Calculated data: static permittivity, formation energy and band gap of 10 crystals of four elements. Method: PBEsol. Program: VASP 6.6.1.

\begin{tabular}{lrrr}
\hline
crystal & static relative permittivity & formation energy (eV/atom) & band gap (eV) \\
\hline
Sc2Al2GaN5 (R-3m) & 38.8 & -1.37 & 0.57 \\
Ba2SrWO6 (R-3) & 31.5 & -2.85 & 2.97 \\
TiGe2SnO8 (Cmmm) & 22.7 & -2.08 & 1.67 \\
NbInS2O2 (P2\_1) & 22.6 & -1.50 & 1.51 \\
Mg4HfSnO8 (P2/m) & 13.1 & -2.73 & 3.51 \\
Y2VAsO8 (I-4m2) & 10.6 & -2.80 & 3.43 \\
Mg2TiSiO6 (Cm) & 8.8 & -2.91 & 3.55 \\
RbKPtCl6 (F-43m) & 7.7 & -1.29 & 1.75 \\
KSeCN (Pbcm) & 6.7 & -0.29 & 3.47 \\
NaLi3Al4O8 (C2) & 6.4 & -2.73 & 4.28 \\
\hline
\end{tabular}

The static permittivity mostly runs against the band gap. A larger band gap tends to mean a lower static permittivity. Compare Mg4HfSnO8 with RbKPtCl6. Mg4HfSnO8 has the larger band gap (3.51 eV against 1.75 eV), but its static permittivity is higher (13.1 against 7.7). The highest static permittivity is that of Sc2Al2GaN5, at 38.8. The lowest static permittivity is that of NaLi3Al4O8, at 6.4.